We calculated the band gap, shear modulus and minimum optical phonon frequency of 12 crystals of three elements with PBEsol. The calculations were run in GPAW, and the results are collected in the table below.

```
crystal                    band gap (eV)  shear modulus (GPa)  min. optical phonon at Γ (cm⁻¹)
TlPbI3 (cubic perovskite)           1.01                  6.0                            -40.5
Hg6TeS5 (P31m)                      0.00                 14.6                             22.9
CdCoF4 (Cmmm)                       0.24                 26.3                             36.2
In6AsP5 (Cm)                        0.42                 31.8                             49.7
BaLiBi (P6_3/mmc)                   0.40                 23.1                             53.2
Zn3TeSe2 (I-4m2)                    1.01                 27.0                             54.8
MgZn2Se3 (Imm2)                     1.62                 22.4                             65.4
VRuGe (P-6m2)                       0.00                 70.6                             79.8
Mg2PCl (P-6m2)                      1.15                 18.3                             97.0
Zr3HfN4 (P4/mmm)                    0.00                167.9                            123.4
TiTaGe2 (P4mm)                      0.00                 85.2                            125.7
TiRu2Mo (P4/mmm)                    0.00                110.8                            133.5
```

Broadly, the minimum optical phonon frequency follows the shear modulus: a higher shear modulus mostly goes with a higher minimum optical phonon frequency. One exception is In6AsP5. Its shear modulus is higher than that of Mg2PCl (31.8 GPa against 18.3 GPa), yet its minimum optical phonon frequency is lower (49.7 cm⁻¹ against 97.0 cm⁻¹). Among these crystals the shear modulus is highest for Zr3HfN4 and lowest for TlPbI3, with values of 167.9 GPa and 6.0 GPa. Band gaps calculated with PBEsol are usually smaller than measured ones. The frequencies in this table follow the common convention that imaginary values are printed with a minus sign. Whenever one appears, the structure it belongs to is not stable in this form.